Results for crystals that contain sulfur: Poisson's ratio, bulk modulus and Young's modulus

The following table lists 13 crystals that contain sulfur together with their Poisson's ratio, bulk modulus and Young's modulus, values that were obtained from PBEsol calculations carried out in VASP. It should be kept in mind that the mean atomic mass is determined by the formula and is not an outcome of the calculations.

| crystal | mean atomic mass (u) | Poisson's ratio | bulk modulus (GPa) | Young's modulus (GPa) |
|---|---|---|---|---|
| HfBeAg2S4 (I-42m) | 66 | 0.429 | 73.96 | 32 |
| GaAgHg2S4 (I-42m) | 88 | 0.372 | 65.48 | 50 |
| MgZnCd2S4 (P3m1) | 55 | 0.360 | 63.26 | 53 |
| Zn2Cd2Se3S (Pm) | 78 | 0.345 | 59.74 | 56 |
| Ga2AgAsS2 (I-4m2) | 64 | 0.329 | 70.09 | 72 |
| Zn4S3O (P-43m) | 47 | 0.328 | 89.80 | 93 |
| K8Se3S (Pm-3m) | 48 | 0.285 | 18.04 | 23 |
| CuBSeS (I2_12_12_1) | 46 | 0.283 | 112.97 | 147 |
| MgPbS2 (P4/mmm) | 74 | 0.258 | 64.95 | 94 |
| LiNbS2 (P6_3/mmc) | 41 | 0.212 | 88.28 | 153 |
| Sc4SN3 (Pm-3m) | 32 | 0.204 | 175.38 | 312 |
| SiS2 (P4_12_12) | 31 | 0.185 | 26.37 | 50 |
| B2S3 (P3_121) | 24 | 0.185 | 29.58 | 56 |

Looking across the table, the bulk modulus is mostly higher where the Young's modulus is higher, even if this does not hold for every pair of crystals. The comparison between Zn2Cd2Se3S and HfBeAg2S4 does not fit this picture. The Young's modulus of Zn2Cd2Se3S is 56 GPa, higher than the 32 GPa of HfBeAg2S4, but the bulk modulus of Zn2Cd2Se3S is lower, at 59.74 GPa compared with 73.96 GPa.